# Nitrogen vacancies in crystals that contain nitrogen: outward shift of the neighbours and defect formation energy

The table below lists 10 nitrogen vacancies in crystals that contain nitrogen with their outward shift of the neighbours and defect formation energy, all calculated with PET-OMat-S in UPET 0.3.1.

| crystal | crystal structure | defect | mean outward shift of neighbours (Å) | defect formation energy (eV) |
|---|---|---|---|---|
| ScN | rock salt | N vacancy, cell of 53 atoms | 0.09 | -0.646 |
| YScInN3 | I4mm | N vacancy (next to 4 In, 1 Sc and 1 Y), cell of 29 atoms | 0.00 | 1.386 |
| Ti3Nb2CN4 | Cm | N vacancy (site 3 of 4), cell of 29 atoms | 0.09 | 2.329 |
| ZnSiN2 | R-3m | N vacancy, cell of 27 atoms | 0.15 | 2.671 |
| HfTiNbN3 | Imm2 | N vacancy (site 2 of 3), cell of 29 atoms | 0.03 | 2.751 |
| ZrHf7CN7 | Cm | N vacancy (site 1 of 7), cell of 31 atoms | 0.04 | 3.297 |
| BaC2S2N2 | C2/c | N vacancy, cell of 27 atoms | -0.81 | 3.299 |
| ScV4N5 | P4/mmm | N vacancy (3-fold site), cell of 29 atoms | -0.03 | 3.431 |
| NaSi2N3 | Cmc2_1 | N vacancy (5-fold site), cell of 35 atoms | -0.05 | 4.066 |
| Si5GeN8 | Pm | N vacancy (site 1 of 8), cell of 27 atoms | -0.04 | 4.608 |

The defect formation energy is highest for the N vacancy in Si5GeN8 (4.608 eV) and lowest for the N vacancy in ScN (-0.646 eV). On the whole, the defect formation energy goes down as the outward shift of the neighbours goes up: where the outward shift of the neighbours is larger, the defect formation energy is mostly lower. The trend does not hold for the N vacancy in ZnSiN2 and the N vacancy in YScInN3. The outward shift of the neighbours is 0.15 Å for the N vacancy in ZnSiN2 and 0.00 Å for the N vacancy in YScInN3, while the defect formation energy is 2.671 eV for the N vacancy in ZnSiN2, which is higher than the 1.386 eV of the N vacancy in YScInN3.

The energies below are for neutral defects, with the pure elements as the reference for atoms added or removed.